Calculated values of the change in volume per atom and maximum gap near the Fermi level for 12 point defects in crystals that contain silicon are summarized below. The calculations used r2SCAN+rVV10 as implemented in the unnamed code.

```
crystal,crystal structure,defect,change in volume (%),max. gap near the Fermi level (eV)
SiO2,P4_2/mnm,"N-doped, cell of 24 atoms",0.92,4.589
SiN2,Pa-3,"Ni-doped, cell of 48 atoms",0.28,3.486
Mg2SiO4,P-3m1,"Sb-doped, cell of 42 atoms",3.03,2.587
Si3N4,P6_3/m,16.7% Nb,8.19,1.543
SiC,P6_3mc,3.12% In,1.55,1.514
In2Si2O7,C2/m,"Fe-doped, cell of 44 atoms",1.06,0.974
CdSiP2,I-42d,"Ni-doped, cell of 40 atoms",-2.31,0.894
ZnAg2SiO4,Pc,"Cd-doped, cell of 32 atoms",2.02,0.812
Ag2HgSiSe2S2,C2,"Cl-doped, cell of 32 atoms",2.87,0.556
Si,diamond,"Cr-doped, cell of 54 atoms",0.28,0.295
ZnCu2SiTe4,I-42m,"Sn-doped, cell of 32 atoms",1.88,0.287
BaSi2,Pnma,"Ni-doped, cell of 24 atoms",-1.39,0.280
```

The data give no clear sign that the change in volume per atom depends on the maximum gap near the Fermi level. The change in volume per atom ranges from -2.31 % for Ni-doped CdSiP2 to 8.19 % for Si3N4 with 16.7% Nb.